The table below gives the distance to the site's neighbours, change in volume per atom, substitution energy and density of states near the Fermi level of 7 tungsten-doped crystals, all calculated with HSE06 in the unnamed code.

```
crystal	crystal structure	defect	mean distance to neighbours (Å)	change in volume (%)	substitution energy (eV)	DOS within 0.4 eV of the Fermi level (states/eV per atom)
CoSi2	fluorite	W-doped, cell of 24 atoms	2.30	2.1	1.173	0.27
MoB2	R-3m	W-doped, cell of 24 atoms	2.33	0.1	0.309	0.24
MoP	WC type	W-doped, cell of 36 atoms	2.44	0.1	0.559	0.32
Au	fcc	W-doped, cell of 27 atoms	2.87	-0.3	3.163	0.37
Ta2Nb4C3	Cm	W-doped, cell of 27 atoms	2.14	-0.8	0.808	0.25
ZrHfN2	P-6m2	W-doped, cell of 36 atoms	2.21	-1.1	3.688	0.21
ZrHfV4	F-43m	W-doped, cell of 24 atoms	2.96	-1.4	-0.581	1.39
```

There is a general tendency for the distance to the site's neighbours to be larger in crystals with a higher density of states near the Fermi level. The tendency does not hold for W-doped CoSi2 and W-doped MoB2. With a density of states near the Fermi level of 0.27 states/eV per atom, W-doped CoSi2 exceeds W-doped MoB2 (0.24 states/eV per atom), while its distance to the site's neighbours of 2.30 Å is smaller than the 2.33 Å of W-doped MoB2.

The energies given are for neutral defects, with atoms added or removed by exchange with the pure elements.